# Calculated band gaps, crystals that contain germanium

We calculate band gaps for 18 crystals that contain germanium with HSE06, running VASP 6.6.1, and list the results below. We take structures that were relaxed beforehand with PBEsol, not with the method of these calculations. Mean atomic mass needs no calculation. The formula fixes it.

\begin{tabular}{lrr}
\hline
crystal & mean atomic mass (u) & band gap (eV) \\
\hline
CsRbGe2Cl6 (Pm) & 57.63 & 4.7 \\
HfGeO4 (P2\_12\_12) & 52.52 & 4.9 \\
SiGe5 (P3m1) & 65.21 & 1.0 \\
ZrSiGe2O8 (P3m1) & 32.71 & 5.1 \\
FeGe (P6/mmm) & 64.24 & 0.0 \\
SiGeO4 (F-43m) & 27.45 & 6.2 \\
HfGe3O8 (C2/m) & 43.70 & 3.8 \\
ZrTiGe2O6 (R3m) & 38.03 & 3.5 \\
Li4Ti2SiGeO10 (P-4m2) & 21.34 & 5.4 \\
HfTiGe2O8 (Immm) & 41.63 & 3.2 \\
Ge3SnO8 (C2/m) & 38.72 & 3.1 \\
SiGeSn2 (P3m1) & 84.53 & 0.3 \\
Si10GeSn (Cm) & 39.35 & 0.9 \\
HfGeO3 (cubic perovskite) & 59.82 & 2.6 \\
GeO2 (I4\_1/amd) & 34.88 & 4.3 \\
Zn2GeO4 (I-42d) & 38.20 & 3.9 \\
Ca3GeO (Imma) & 41.77 & 0.6 \\
ScInSiGeO7 (P1) & 33.86 & 5.2 \\
\hline
\end{tabular}

The band gap spans from 0.0 eV for FeGe to 6.2 eV for SiGeO4. The mean atomic mass and the band gap tend to move in opposite directions: a higher mean atomic mass usually comes with a smaller band gap. CsRbGe2Cl6 and Ge3SnO8 do not fit the tendency. With the higher mean atomic mass (57.63 u against 38.72 u), CsRbGe2Cl6 still has the larger band gap (4.7 eV against 3.1 eV). The 13 crystals that contain oxygen have a mean band gap of 4.0 eV. The others average 1.4 eV.

Whether each of these crystals can actually be made does not follow from the calculations, and some are known only on paper.